We calculated the static permittivity, refractive index and band gap for 6 crystals that contain lithium with PBE in Quantum ESPRESSO 7.5, and the results are listed below.

| crystal | structure | static relative permittivity | long-wavelength refractive index | band gap (eV) |
|---|---|---|---|---|
| LiNbO2 | P6_3/mmc | 16 | 2.93 | 1.63 |
| LiNbO3 | R3c | 37 | 2.29 | 3.52 |
| Li3P | P6/mmm | 8 | 2.27 | 1.00 |
| Li4SeS | P4/mmm | 8 | 2.03 | 2.98 |
| LiCl | wurtzite | 5 | 1.56 | 5.93 |
| Li2SnF6 | P-31m | 8 | 1.49 | 5.00 |

Crystals with a larger band gap mostly have a lower refractive index. LiNbO2 and Li3P go against this. With 1.63 eV, LiNbO2 has the larger band gap (for Li3P it is 1.00 eV), but the refractive index of LiNbO2, 2.93, is higher than that of Li3P, 2.27. The largest band gap belongs to LiCl (5.93 eV), and the smallest to Li3P (1.00 eV).